## Comparing surface energy and mean nearest-neighbour distance across films with (001) faces

This table gives calculated surface energy and mean nearest-neighbour distance for 18 films with (001) faces. All values come from EAM calculations that we run in LAMMPS.

| crystal | crystal structure | film | surface energy (J/m²) | mean nearest-neighbour distance (Å) |
|---|---|---|---|---|
| AlNi(001) | Pmmn | 10.2 Å | 1.70 | 2.441 |
| W2Mo(001) | I4/mmm | 18.9 Å | 3.21 | 2.731 |
| Co(001) | Fd-3m | 7.6 Å | 2.66 | 2.374 |
| W(001) | bcc | 15.9 Å | 2.72 | 2.704 |
| FeCo(001) | Imma | 15.9 Å | 1.77 | 2.439 |
| WMo2(001) | I4/mmm | 14.1 Å | 2.36 | 2.737 |
| Au(001) | fcc | 12.4 Å | 0.62 | 2.886 |
| Ni2Cu3(001) | C2/m | 11.8 Å | 2.86 | 2.497 |
| Ru(001) | fcc | 21.0 Å | 2.87 | 2.716 |
| Fe(001) | bcc | 17.0 Å | 2.46 | 2.486 |
| Al3Ag(001) | C2/m | 4.8 Å | 1.06 | 2.679 |
| Zr(001) | fcc | 9.1 Å | 1.37 | 3.210 |
| Al(001) | fcc | 22.2 Å | 0.94 | 2.840 |
| TiCu(001) | P4/nmm | 17.5 Å | 1.81 | 2.605 |
| TaNi2(001) | I4/mmm | 7.8 Å | 1.69 | 2.559 |
| Cu(001) | fcc | 14.5 Å | 1.35 | 2.544 |
| Fe3Co2(001) | I4/mmm | 7.0 Å | 1.81 | 2.454 |
| Pt(001) | fcc | 9.9 Å | 2.18 | 2.721 |

The highest surface energy we find is that of W2Mo(001), 3.21 J/m², and the lowest surface energy is that of Au(001), 0.62 J/m². The mean nearest-neighbour distance does not follow the surface energy in any clear way here.

With a surface energy of 1.37 J/m² for Zr(001) and 1.35 J/m² for Cu(001), the two crystals are almost equal in this respect, yet the mean nearest-neighbour distance is 3.210 Å for Zr(001) and 2.544 Å for Cu(001). For the surface energy, we find a mean of 2.76 J/m² among the 3 crystals that contain tungsten and a mean of 1.81 J/m² among the others.